### Calculated minimum direct gap, effective hole mass and density of crystals that contain aluminium

For 8 crystals that contain aluminium, the table lists minimum direct gap, effective hole mass and density. These are calculated values, obtained with PBEsol in VASP.

```
crystal      structure  minimum direct gap (eV)  hole mass (mₑ)  density (g/cm³)
ZrAl2PbO6          R32                    2.786            1.23              7.1
AlIn2N3             R3                    0.619            0.30              6.1
MgAl4HgO8        F-43m                    2.433            0.88              5.3
BaAlGaH2O3       P-62c                    2.748            1.13              4.6
YSc2Al2N5         Immm                    0.725            0.40              4.6
CaAlInTe2S2         C2                    2.248            0.44              4.0
Al4Sb2AsP          R3m                    0.487            0.24              3.7
Al4GaP4N          Imm2                    0.550            0.44              2.9
```

Broadly, the higher the density, the larger the minimum direct gap, though the rule is not strict. Take AlIn2N3 and BaAlGaH2O3, which do not fit: the density of AlIn2N3 is higher (6.1 g/cm³, against 4.6 g/cm³ for BaAlGaH2O3), whilst its minimum direct gap is smaller (0.619 eV, against 2.748 eV). The density ranges from 2.9 g/cm³ for Al4GaP4N up to 7.1 g/cm³ for ZrAl2PbO6.